For this exercise we took 9 films that contain phosphorus and calculated their minimum direct gap, electron affinity and ionisation energy with LDA, using CP2K 2026.2. The results are in the table. We did not relax the structures in this step. They had already been relaxed with r2SCAN.

```
crystal          crystal structure    film  minimum direct gap (eV)  electron affinity (eV)  ionisation energy (eV)
AlGaAsP(11-20)                P3m1   3.9 Å                      2.0                     3.9                    5.79
Al2InP3(100)                  Imm2   5.9 Å                      0.7                     5.1                    5.64
AlInP2(100)                  P-4m2   6.0 Å                      0.7                     5.1                    5.49
In3P2N(11-20)                 P3m1   7.9 Å                      0.8                     4.7                    5.38
In3SbAsP(010)                   Cm   4.4 Å                      1.6                     3.8                    5.24
Al2InBP4(11-20)               P3m1   5.6 Å                      0.4                     4.9                    5.20
In3As2P(100)                  Imm2   8.5 Å                      0.9                     4.2                    5.12
Ga5As2P3(100)                   C2  17.5 Å                      1.1                     3.8                    4.84
Ga2In3P5(100)                   C2   9.0 Å                      1.2                     3.7                    4.71
```

The electron affinity and the minimum direct gap tended to move in opposite directions. Crystals whose electron affinity was larger mostly had a minimum direct gap that was smaller. The trend did not hold for every pair. AlGaAsP(11-20) had the larger electron affinity (3.9 eV against 3.7 eV), yet its minimum direct gap (2.0 eV) was larger than that of Ga2In3P5(100) (1.2 eV). The 4 crystals that contain arsenic had a mean minimum direct gap of 1.4 eV. For the other crystals the mean was 0.8 eV.